In a series of unnamed-code calculations with r2SCAN, the minimum direct gap, mean nearest-neighbour distance, Young's modulus and elastic constant C33 were determined for 12 crystals of space group R-3m, and the table summarizes the outcome.

```
crystal   minimum direct gap (eV)  mean nearest-neighbour distance (Å)  Young's modulus (GPa)  C33 (GPa)
SrNiF6                        2.2                                1.884                     77     160.06
SrNiCl6                       0.3                                2.327                     23      83.20
Y2ScGaN4                      1.8                                2.289                    218     376.50
NaSbSe2                       1.2                                2.926                     62      56.46
LiBiTe2                       1.5                                3.084                     47      48.63
LaAgO2                        3.5                                2.139                     64     191.51
ScAgO2                        3.3                                2.086                    108     355.67
K4BrCl3                       5.2                                3.173                     25      26.38
LiCoO2                        2.0                                1.956                    254     242.22
NaCoO2                        1.9                                2.026                    257     245.92
NaBiSe2                       1.6                                2.977                     59      53.45
GaAgO2                        2.3                                2.020                    132     449.31
```

At the upper end of the Young's modulus values stands NaCoO2 with 257 GPa, and at the lower end stands SrNiCl6 with 23 GPa. The elastic constant C33 and the Young's modulus broadly rise together: crystals whose elastic constant C33 is higher usually also have a higher Young's modulus. One pair that departs from this trend is GaAgO2 and NaCoO2. Although the elastic constant C33 of GaAgO2 is higher (449.31 GPa compared with 245.92 GPa), its Young's modulus of 132 GPa is lower than the 257 GPa found for NaCoO2. Averaged over the 5 crystals that contain oxygen, the Young's modulus comes to 163 GPa, compared with 73 GPa for the others.